## Calculated effective electron mass and volume per atom of crystals that contain platinum

This table holds effective electron mass and volume per atom for 12 crystals that contain platinum. The calculations used r2SCAN as implemented in VASP.

| crystal | structure | electron mass (mₑ) | volume per atom (Å³) |
|---|---|---|---|
| Ti4NiPt3Ge4 | R3m | 2.24 | 16.91 |
| Cs2PtH3F3 | Fmm2 | 1.66 | 19.38 |
| Ti4PdPt3Sn4 | P-43m | 1.26 | 19.76 |
| ZrPt2SnS8 | C2/m | 0.39 | 21.88 |
| Ag2PtCl6 | Fm-3m | 0.54 | 22.96 |
| RbPt2S3 | R-3m | 0.50 | 24.47 |
| K2PtCl6 | Fm-3m | 0.66 | 25.96 |
| CsPt2S3 | R-3m | 0.53 | 26.02 |
| CsRbPt3S4 | Cmmm | 1.01 | 26.50 |
| Rb2Pt3Se2S2 | Cmmm | 0.79 | 26.63 |
| Ag2PtI3Br | Amm2 | 0.37 | 31.15 |
| Na2PtI6 | Fm-3m | 0.31 | 38.35 |

The volume per atom and the effective electron mass mostly run against each other: a larger volume per atom usually means a smaller effective electron mass. Not all crystals follow this. CsRbPt3S4 has a larger volume per atom than ZrPt2SnS8, 26.50 Å³ against 21.88 Å³. Its effective electron mass, 1.01 mₑ, is still larger than the 0.39 mₑ of ZrPt2SnS8.